Worked example: maximum atomic spin moment and maximum gap near the Fermi level of point defects in crystals that contain silicon

Below are 12 point defects in crystals that contain silicon. For each one the maximum atomic spin moment and maximum gap near the Fermi level were calculated with r2SCAN, using VASP 6.6.1.

```
crystal    crystal structure                        defect  max. spin moment of an atom (μB)  max. gap near the Fermi level (eV)
Cs2SiF6                Fm-3m  Cs vacancy, cell of 35 atoms                               0.0                                 8.2
LaScSi2O7                 C2                       7.14% N                               0.6                                 2.5
SrSiO3                  C2/c     B-doped, cell of 30 atoms                               0.4                                 4.0
SiO2                    Ibam    Ag-doped, cell of 54 atoms                               0.2                                 4.5
SiGeN2O                   Cc                        25% Ga                               0.3                                 3.6
KAlSiO4                 P31c                        25% Ba                               0.1                                 4.3
Ni2SiO4               spinel                       3.12% C                               1.7                                 1.3
Si5GeN8                  I-4    Al-doped, cell of 56 atoms                               0.1                                 4.0
Y2Si2O7               P2_1/m    Ba-doped, cell of 44 atoms                               0.4                                 5.1
Li2SiO3               Cmc2_1  Li vacancy, cell of 47 atoms                               0.2                                 5.9
MgSiO3                  C2/c                        25% Sb                               0.2                                 2.3
Si3Ge3N8                  C2    Nb-doped, cell of 28 atoms                               0.7                                 2.2
```

The Cs vacancy in Cs2SiF6 has the largest maximum gap near the Fermi level in the table, 8.2 eV. The smallest maximum gap near the Fermi level belongs to Ni2SiO4 with 3.12% C, with 1.3 eV. Sort the crystals by maximum atomic spin moment. The maximum gap near the Fermi level then mostly falls. So a larger maximum atomic spin moment tends to mean a smaller maximum gap near the Fermi level. Not every pair follows the trend. Take B-doped SrSiO3 and MgSiO3 with 25% Sb, with a maximum atomic spin moment of 0.4 μB and 0.2 μB. The maximum gap near the Fermi level values are 4.0 eV and 2.3 eV. So the maximum gap near the Fermi level of B-doped SrSiO3 is larger, against the trend. Another exception is Ba-doped Y2Si2O7 compared with Al-doped Si5GeN8. Its maximum atomic spin moment is larger: 0.4 μB, while Al-doped Si5GeN8 has 0.1 μB. Still, its maximum gap near the Fermi level of 5.1 eV is larger than the 4.0 eV of Al-doped Si5GeN8.